### Density of states near the Fermi level and defect formation energy of point defects in crystals that contain molybdenum

The table lists density of states near the Fermi level and defect formation energy for 9 point defects in crystals that contain molybdenum. All values were calculated at the PBEsol level with GPAW.

| crystal | crystal structure | defect | DOS within 0.4 eV of the Fermi level (states/eV per atom) | defect formation energy (eV) |
|---|---|---|---|---|
| W2Mo3 | C2/m | Mo vacancy (site 2 of 2), cell of 24 atoms | 0.58 | 3.197 |
| KAgMo2C2 | P-6m2 | Ag-on-C antisite, cell of 24 atoms | 0.56 | 2.615 |
| Ti2Mo2C3 | R3m | Mo-on-Ti antisite (site 2 of 2), cell of 28 atoms | 0.49 | 0.882 |
| AlGaMo6 | Pm-3 | Al-on-Ga antisite, cell of 32 atoms | 0.44 | -0.172 |
| TaWMoS6 | – | S vacancy (next to 1 Ta and 2 W), sheet, cell of 26 atoms | 0.44 | 3.247 |
| Zn7Mo | Fm-3m | Mo vacancy, cell of 31 atoms | 0.42 | 2.256 |
| Be2Mo | P6_3/mmc | Mo-on-Be antisite (site 2 of 2), cell of 36 atoms | 0.35 | 3.941 |
| WMo2Ge6 | C2/m | Mo-on-Ge antisite (next to 5 Ge and 5 Mo), cell of 27 atoms | 0.35 | 2.370 |
| Hf2MoSiC4 | P3m1 | Si-on-Mo antisite, cell of 32 atoms | 0.29 | 0.008 |

The defect formation energy does not follow the density of states near the Fermi level in any obvious way. These are neutral defects. Atoms removed or added are exchanged with the pure elements.